Calculations with PET-MAD-S 1.6 in UPET supplied the outward shift of the neighbours, defect formation energy and maximum shift of a host atom for the 10 point defects in crystals that contain oxygen listed here.

| crystal | crystal structure | defect | mean outward shift of neighbours (Å) | defect formation energy (eV) | max. shift of a host atom (Å) |
|---|---|---|---|---|---|
| Ag5Pb2O6 | P-31m | Ag vacancy (3-fold site), cell of 25 atoms | 0.088 | 0.5 | 0.13 |
| AlAgSb4O12 | P2/m | Sb vacancy (site 1 of 2), cell of 35 atoms | 0.108 | 9.1 | 0.31 |
| BaMoO3 | cubic perovskite | Ba vacancy, cell of 34 atoms | 0.019 | 4.0 | 0.06 |
| TiIrO4 | Cmmm | Ti vacancy, cell of 23 atoms | 0.182 | 10.1 | 0.23 |
| MgCuO2 | I4_1/amd | Mg vacancy, cell of 31 atoms | 0.162 | 7.0 | 0.39 |
| ThAgPO | P4/nmm | Th vacancy, cell of 31 atoms | 0.237 | 7.5 | 0.24 |
| Ti2O | CdI2 type | Ti vacancy, cell of 26 atoms | 0.097 | 2.6 | 0.10 |
| LaY2ScO6 | R3 | Sc-on-Y antisite (site 2 of 2), cell of 40 atoms | −0.102 | −0.2 | 0.14 |
| Ag3O4 | P2_1/c | Ag vacancy (site 2 of 2), cell of 27 atoms | 0.244 | 3.0 | 0.33 |
| MgZnO2 | P3m1 | Mg-on-Zn antisite (site 1 of 2), cell of 32 atoms | −0.008 | −2.4 | 0.04 |

The spread in maximum shift of a host atom is bounded by the Mg-on-Zn antisite in MgZnO2, at 0.04 Å, and the Mg vacancy in MgCuO2, at 0.39 Å. As a rule, though not without exceptions, the maximum shift of a host atom rises with the outward shift of the neighbours.

The trend fails for the Ba vacancy in BaMoO3 against the Sc-on-Y antisite in LaY2ScO6: the Ba vacancy in BaMoO3 leads in outward shift of the neighbours (0.019 Å against −0.102 Å), but its maximum shift of a host atom is smaller (0.06 Å against 0.14 Å). The comparison of the Ti vacancy in TiIrO4 with the Sb vacancy in AlAgSb4O12 yields a further exception. Here the Ti vacancy in TiIrO4 shows the larger outward shift of the neighbours, 0.182 Å against 0.108 Å for the Sb vacancy in AlAgSb4O12, and still its maximum shift of a host atom is smaller, namely 0.23 Å rather than 0.31 Å. These energies describe neutral defects, where atoms are exchanged with the pure elements.